## Mean nearest-neighbour distance, formation energy and density for a set of crystals of space group Pmm2

For 6 crystals of space group Pmm2, the mean nearest-neighbour distance, formation energy and density were calculated with PBEsol using VASP 6.6.1. The results are collected in the following table. Unlike the other columns, the mean atomic mass is not obtained from the calculations but from the composition.

| crystal | mean atomic mass (u) | mean nearest-neighbour distance (Å) | formation energy (eV/atom) | density (g/cm³) |
|---|---|---|---|---|
| SrHfTiSnO6 | 52.87 | 2.0351 | -2.9292 | 6.7 |
| Sr2HfTiO6 | 49.76 | 2.0870 | -3.3646 | 6.4 |
| KLuHf2O6 | 66.70 | 2.1085 | -3.3129 | 8.2 |
| Ni3Si2Ge | 50.81 | 2.3265 | -0.4411 | 7.1 |
| AlIn5As6 | 87.55 | 2.5766 | -0.2270 | 5.3 |
| Ba2CoAgAs2 | 98.55 | 2.7165 | -0.6078 | 6.5 |

The largest mean nearest-neighbour distance in the table belongs to Ba2CoAgAs2, at 2.7165 Å. The smallest belongs to SrHfTiSnO6, at 2.0351 Å. On the whole, the mean nearest-neighbour distance is larger where the mean atomic mass is higher, though the tendency is not strict. SrHfTiSnO6 and Sr2HfTiO6 run against this tendency. SrHfTiSnO6 has the higher mean atomic mass of the two (52.87 u against 49.76 u), yet its mean nearest-neighbour distance is smaller (2.0351 Å against 2.0870 Å).